## Calculated maximum atomic spin moment and Fermi velocity of crystals that contain titanium

We calculated the maximum atomic spin moment and Fermi velocity of 10 crystals that contain titanium. The calculations used r2SCAN and were run in GPAW. All structures come from an earlier relaxation with PBE. The mean atomic mass is not a result of the calculations. It follows from the formula.

| crystal | max. spin moment of an atom (μB) | mean atomic mass (u) | mean Fermi velocity (×10⁵ m/s) |
|---|---|---|---|
| TiSi2 (fluorite) | 0.473 | 35 | 5.2 |
| TiCu (P4/mmm) | 0.587 | 56 | 3.8 |
| TiAg3 (Cu3Au type) | 1.282 | 93 | 3.4 |
| TiFeP (half-Heusler) | 1.358 | 45 | 3.6 |
| TiCo (CsCl type) | 1.362 | 53 | 4.2 |
| TiCoRuW (P4mm) | 1.498 | 98 | 3.9 |
| TiTaCoRu (P4mm) | 1.609 | 97 | 3.5 |
| TiNbCoRu (P4mm) | 1.621 | 75 | 3.6 |
| TiCrS2 (P-3m1) | 3.307 | 41 | 3.1 |
| TiCrTe2 (P-3m1) | 3.508 | 89 | 2.6 |

- The largest maximum atomic spin moment belongs to TiCrTe2, at 3.508 μB. The smallest belongs to TiSi2, at 0.473 μB.
- In general, a larger maximum atomic spin moment goes with a lower Fermi velocity.
- TiCoRuW and TiAg3 break the tendency. With 1.498 μB, TiCoRuW has a larger maximum atomic spin moment than TiAg3, which has 1.282 μB. Yet the Fermi velocity of TiCoRuW, 3.9 ×10⁵ m/s, is higher than that of TiAg3, 3.4 ×10⁵ m/s.